The table below lists the distance to the site's neighbours, change in volume per atom and maximum gap near the Fermi level of 20 point defects in crystals that contain tellurium, as they were calculated with PBEsol in Quantum ESPRESSO 7.5.

| crystal | crystal structure | defect | mean distance to neighbours (Å) | change in volume (%) | max. gap near the Fermi level (eV) |
|---|---|---|---|---|---|
| CdTe | I-4m2 | In-doped, +0.75% biaxial strain in the (001) plane, cell of 32 atoms | 2.9128 | 0.99 | 0.4 |
| HgTe | P3_121 | As-doped, cell of 24 atoms | 2.6573 | -1.79 | 0.3 |
| Zn2TeS | R3m | 7.14% Ga | 2.6134 | 1.37 | 0.8 |
| Mg6TeSeS4 | P3 | 16.7% Ag | 2.5077 | 0.25 | 2.5 |
| Zn3CdTe2Se2 | Pm | Cl-doped, cell of 32 atoms | 2.6910 | 1.37 | 0.5 |
| LaTeCl | P4/nmm | 12.5% Ba | 3.2849 | 1.72 | 0.6 |
| Pb6Te5Se | P2/m | S-doped, cell of 24 atoms | 3.0754 | -1.47 | 0.4 |
| Rb2Te | antifluorite | P-doped, cell of 24 atoms | 3.5421 | -1.81 | 1.2 |
| MgZn2Te3 | P3m1 | 16.7% P | 2.4796 | -6.37 | 1.0 |
| Ba2SiTe4 | P2_1/m | La-doped, cell of 28 atoms | 3.3340 | -2.35 | 0.6 |
| KAlTe2 | I4/mcm | Si-doped, −2% biaxial strain in the (001) plane, cell of 32 atoms | 2.6644 | 0.04 | 1.0 |
| Mg2Cd4TeSe5 | P3m1 | Al-doped, cell of 48 atoms | 2.5319 | 0.03 | 0.3 |
| Zn2HgTe2Se | I-4m2 | Li-doped, cell of 30 atoms | 2.6362 | -1.87 | 0.4 |
| ZnCd2Te2Se | Imm2 | Mg-doped, cell of 30 atoms | 2.7005 | 1.05 | 0.6 |
| Cd3Te2Se | I-4m2 | 20% Cl | 2.8238 | 1.05 | 0.4 |
| MgCd4Te5 | I-4m2 | 20% Sb | 2.8076 | -1.01 | 0.5 |
| NbAu3Te4 | P-43m | Mg-doped, cell of 32 atoms | 2.7361 | 1.36 | 0.7 |
| ZnTe | zinc blende | Al-doped, cell of 32 atoms | 2.6786 | 1.50 | 1.2 |
| Ca4Te3Se | Pm-3m | Sr-doped, cell of 32 atoms | 3.1718 | 1.03 | 1.4 |
| MgZnCdTe3 | P6_3mc | Se-doped, cell of 36 atoms | 2.5976 | -1.25 | 1.0 |

Between the distance to the site's neighbours and the change in volume per atom, no clear relation could be made out for these crystals.